Band gap, electron affinity and ionisation energy across films with (001) faces

I ran 13 films with (001) faces through GPAW 26.7.0 at the HSE06@PBE level. The table gives their band gap, electron affinity and ionisation energy. All crystal structures come from an earlier relaxation with PBEsol.

```
crystal,crystal structure,film,band gap (eV),electron affinity (eV),ionisation energy (eV)
KF(001),rock salt,5.3 Å,7.060,0.7,7.770
MgS(001),rock salt,15.5 Å,3.890,2.2,6.134
BiPO4(001),Cmcm,7.2 Å,5.574,2.7,8.298
NbAlO4(001),C2/m,12.3 Å,5.333,2.8,8.131
NaZnF3(001),Pnma,5.4 Å,6.291,2.8,9.140
LiGaO2(001),P4_12_12,4.8 Å,4.238,3.2,7.399
Zn3Cd2F10(001),–,"8 Å, Cd at the surface",5.278,3.3,8.556
MgWO4(001),P2/c,7.4 Å,4.637,3.5,8.121
ZnO(001),rock salt,14.9 Å,2.570,4.0,6.528
CdBiS2Cl(001),Pnma,6.3 Å,2.069,4.0,6.112
LiInO2(001),I4_1/amd,4.6 Å,1.957,4.4,6.312
TaAgS3(001),Pnma,6.1 Å,1.591,4.7,6.255
GeO2(001),Pbcn,9.6 Å,4.155,4.8,8.934
```

Band gap and ionisation energy tend to go together. Where the band gap is larger, the ionisation energy is usually higher too. GeO2(001) and KF(001) are a counterexample. With 7.060 eV against 4.155 eV, KF(001) has the larger band gap. But its ionisation energy is lower: 7.770 eV, against 8.934 eV for GeO2(001). A similar band gap doesn't mean a similar ionisation energy. LiGaO2(001) has 4.238 eV and GeO2(001) has 4.155 eV, yet their ionisation energies are 7.399 eV and 8.934 eV.